### Computed Poisson's ratio and density of states near the Fermi level for a set of crystals of three elements

The following table holds results for 11 crystals of three elements, namely their Poisson's ratio and density of states near the Fermi level. These were computed with vdW-DF-C09 in SIESTA.

\begin{tabular}{lrr}
\hline
crystal & Poisson's ratio & DOS within 0.2 eV of the Fermi level (states/eV per atom) \\
\hline
Ba3Al2In2 (Immm) & 0.3313 & 1.1 \\
FeNiPd2 (P2/m) & 0.3276 & 1.0 \\
ScZnGe (P-62m) & 0.3107 & 0.8 \\
Ni2CN (P4/mmm) & 0.3791 & 0.8 \\
NiRuBi2 (P-3m1) & 0.3334 & 0.7 \\
Ba3Al2Pb2 (Immm) & 0.2653 & 0.4 \\
LiMg2Ga (Heusler) & 0.2545 & 0.3 \\
InCu2Ag (F-43m) & 0.4269 & 0.3 \\
MgCdAg2 (Heusler) & 0.3473 & 0.3 \\
BaTaO3 (cubic perovskite) & 0.2809 & 0.2 \\
MgAlAg2 (Heusler) & 0.3200 & 0.2 \\
\hline
\end{tabular}

The highest Poisson's ratio in the table belongs to InCu2Ag (0.4269), and the lowest to LiMg2Ga (0.2545). Knowing the Poisson's ratio of a crystal in this set says little about its density of states near the Fermi level. The crystals Ba3Al2In2 and NiRuBi2 have nearly the same Poisson's ratio, 0.3313 and 0.3334, but clearly different values of the density of states near the Fermi level, 1.1 states/eV per atom and 0.7 states/eV per atom.